Minimum direct gap and ionisation energy of films that contain aluminium

For 13 films that contain aluminium, the table gives the minimum direct gap and ionisation energy that HSE06@PBE calculations in GPAW 26.7.0 yield. Before these calculations, the crystal structures were relaxed with PBEsol.

```
crystal             crystal structure    film  minimum direct gap (eV)  ionisation energy (eV)
AlHO2(010)                       Pnma   7.1 Å                      5.7                     7.9
AlBPN(11-20)                      R3m   4.7 Å                      1.4                     5.7
Al2InAs3(100)                   I-4m2   8.2 Å                      2.1                     5.5
Al2GaAs2P(11-20)                 P3m1   7.9 Å                      2.1                     5.8
Al2O3(100)                       C2/m   5.7 Å                      6.1                     8.4
AlGa2In3As3P3(010)                 Cm  18.3 Å                      1.5                     5.2
AlAs(10-10)                  wurtzite  10.4 Å                      2.4                     5.8
LiAlO2(001)                  P4_12_12   7.8 Å                      5.5                     7.6
AlGa2P3(11-20)                   P3m1   5.8 Å                      1.3                     5.9
Al6SbAs3P2(10-10)                P31m  18.1 Å                      2.2                     5.7
Al2GaAs3(010)                    Imm2  18.1 Å                      2.2                     5.6
AlGa2P2N(100)                    Imm2   7.2 Å                      1.3                     5.6
AlIn3N4(11-20)                   P3m1   3.4 Å                      2.4                     6.3
```

Crystals with a larger minimum direct gap mostly have a higher ionisation energy as well. The tendency does not hold for Al2GaAs3(010) and AlGa2P3(11-20). Although Al2GaAs3(010) has a larger minimum direct gap (2.2 eV against 1.3 eV), its ionisation energy is lower than that of AlGa2P3(11-20) (5.6 eV against 5.9 eV).